## Band gap, formation energy and volume per atom in a set of crystals of space group C2/m that contain sulfur

For 6 crystals of space group C2/m that contain sulfur, the table gives the band gap, formation energy and volume per atom. These values come from calculations with PBEsol, carried out in Quantum ESPRESSO 7.5. The mean atomic mass in the table is taken from the formula rather than from the calculations.

```
crystal,band gap (eV),formation energy (eV/atom),volume per atom (Å³),mean atomic mass (u)
TaVS5,0.0,-0.431,30.79,56.0
Mg2Zn2SiGeS8,0.0,-0.714,18.91,38.3
In2BiSbS4,0.0,-0.341,24.24,86.1
Na6LiCuS4,2.1,-0.965,22.28,28.1
Na6LiAgS4,2.3,-0.966,22.81,31.7
Na6LiAuS4,2.4,-0.981,22.75,39.2
```

There is an inverse tendency here: a larger band gap usually comes with a lower formation energy. Consider the series Na6LiCuS4 2.1 eV, Na6LiAgS4 2.3 eV, Na6LiAuS4 2.4 eV. Only one element changes, moving down its group, and each step brings a larger value of the band gap.